**Sheets that contain oxygen: band gap and mean nearest-neighbour distance**

The table below gives the band gap and mean nearest-neighbour distance of 9 sheets that contain oxygen. I calculated all values with r2SCAN+rVV10 in VASP.

```json
[
  {"crystal": "TiBrO", "form": "single layer", "band gap (eV)": 0.000, "mean nearest-neighbour distance (Å)": 2.2121},
  {"crystal": "IrO2", "form": "single layer", "band gap (eV)": 0.000, "mean nearest-neighbour distance (Å)": 2.0185},
  {"crystal": "RuO2", "form": "single layer", "band gap (eV)": 0.000, "mean nearest-neighbour distance (Å)": 1.9922},
  {"crystal": "In2O", "form": "single layer", "band gap (eV)": 0.000, "mean nearest-neighbour distance (Å)": 2.4115},
  {"crystal": "Tl2O", "form": "4 layers", "band gap (eV)": 0.979, "mean nearest-neighbour distance (Å)": 2.5291},
  {"crystal": "CrClO", "form": "2 layers", "band gap (eV)": 1.497, "mean nearest-neighbour distance (Å)": 2.0911},
  {"crystal": "WMoO6", "form": "single layer", "band gap (eV)": 1.530, "mean nearest-neighbour distance (Å)": 1.7760},
  {"crystal": "PtO2", "form": "single layer", "band gap (eV)": 2.032, "mean nearest-neighbour distance (Å)": 2.0349},
  {"crystal": "Bi2BrClO2", "form": "2 layers", "band gap (eV)": 2.751, "mean nearest-neighbour distance (Å)": 2.5852}
]
```

The mean nearest-neighbour distance ranges from 1.7760 Å for WMoO6 to 2.5852 Å for Bi2BrClO2. Sorting the crystals by mean nearest-neighbour distance does not bring their band gaps into any recognizable pattern. IrO2 and PtO2 are almost alike in mean nearest-neighbour distance, at 2.0185 Å and 2.0349 Å, while their band gap differs clearly, being 0.000 eV for IrO2 and 2.032 eV for PtO2.